Crystals of space group R-3m: electronic permittivity, longitudinal speed of sound and elastic constant C11

Here we collect 13 crystals of space group R-3m. For each one the table gives the electronic permittivity, longitudinal speed of sound and elastic constant C11, calculated with PBE using the unnamed plane-wave code.

| crystal | electronic relative permittivity | longitudinal speed of sound (km/s) | C11 (GPa) |
|---|---|---|---|
| B6Sb | 8.5 | 8.949 | 376 |
| Sc4InN5 | 10.3 | 8.408 | 389 |
| KSbS2 | 8.3 | 4.514 | 77 |
| Cs4TiGeCl12 | 2.8 | 2.194 | 15 |
| SrPbCl4 | 3.7 | 3.526 | 51 |
| AgHF2 | 2.3 | 3.268 | 41 |
| SiGe3Sn2N8 | 7.5 | 7.589 | 417 |
| KYS2 | 4.8 | 5.134 | 91 |
| Y3In2N5 | 9.1 | 6.300 | 303 |
| Sc3In2N5 | 9.4 | 7.414 | 367 |
| LuYSe2F2 | 5.6 | 4.244 | 122 |
| Si3Ge3N8 | 6.1 | 9.961 | 563 |
| Sc4GaN5 | 10.5 | 8.682 | 397 |

Crystals with a higher longitudinal speed of sound tend to have a higher elastic constant C11 as well, though not in every case. Compare B6Sb with SiGe3Sn2N8: B6Sb has a higher longitudinal speed of sound (8.949 km/s versus 7.589 km/s), and still its elastic constant C11 of 376 GPa is lower than the 417 GPa of SiGe3Sn2N8. Si3Ge3N8 comes out on top in elastic constant C11, at 563 GPa, while Cs4TiGeCl12 sits at the bottom with 15 GPa. The mean elastic constant C11 is 406 GPa for the 6 crystals that contain nitrogen and 110 GPa for all others.